Calculated volume per atom, Fermi velocity and density of states near the Fermi level for crystals of space group Pmm2

Entries: 8 crystals of space group Pmm2. For each, volume per atom, Fermi velocity and density of states near the Fermi level as calculated with r2SCAN (unnamed code).

```
crystal  volume per atom (Å³)  mean Fermi velocity (×10⁵ m/s)  DOS within 0.2 eV of the Fermi level (states/eV per atom)
Ta2SiC                  14.43                            3.38                                                        0.5
Ru2AsSe                 16.60                            3.40                                                        0.5
Ru2AsS                  15.24                            3.70                                                        0.5
Nb2CN                   11.18                            3.78                                                        0.5
AgIrW2                  15.38                            4.11                                                        0.6
NbPt2Mo                 15.64                            5.49                                                        0.5
AlBPN                   11.15                            8.48                                                        0.2
InAu3                   18.71                           12.34                                                        0.3
```

Of all entries, InAu3 has the largest volume per atom and AlBPN the smallest (18.71 Å³ and 11.15 Å³). Fermi velocity and volume per atom show no consistent trend here.